**Crystals of space group Cmcm that contain cobalt compared by maximum atomic spin moment and band gap on the k-point mesh**

Below are maximum atomic spin moment and band gap on the k-point mesh of 8 crystals of space group Cmcm that contain cobalt. None of the values is measured. They were computed in VASP 6.6.1 with PBE+U. Gaps under 0.1 eV are given as zero. Mean atomic mass comes from the chemical formula, not from the calculations.

```
crystal    mean atomic mass (u)  max. spin moment of an atom (μB)  gap on the k-point mesh (eV)
EuGa3Co2                  79.83                               6.7                           0.0
Eu3ZnCo3                  99.72                               6.8                           0.0
La3Co2O7                  53.88                               2.4                           0.0
GdGa3Co2                  80.71                               6.9                           0.0
La3CoSnO8                 55.57                               3.0                           1.3
Rb3CoPdO4                 53.97                               1.9                           1.4
Co2SbAsO6                 41.05                               2.7                           2.7
CoWO3F2                   46.97                               2.8                           2.8
```

Compare La3Co2O7 and Rb3CoPdO4. Their mean atomic masses are 53.88 u and 53.97 u, nearly equal. Their band gaps on the k-point mesh are 0.0 eV and 1.4 eV, clearly apart. The mean atomic mass and the band gap on the k-point mesh tend to move in opposite directions. Crystals with a higher mean atomic mass mostly have a smaller band gap on the k-point mesh. La3CoSnO8 and La3Co2O7 form an exception. La3CoSnO8 has a higher mean atomic mass (55.57 u against 53.88 u). Its band gap on the k-point mesh is larger all the same (1.3 eV against 0.0 eV). Mean band gap on the k-point mesh: 1.6 eV for the 5 crystals that contain oxygen, 0.0 eV for all others.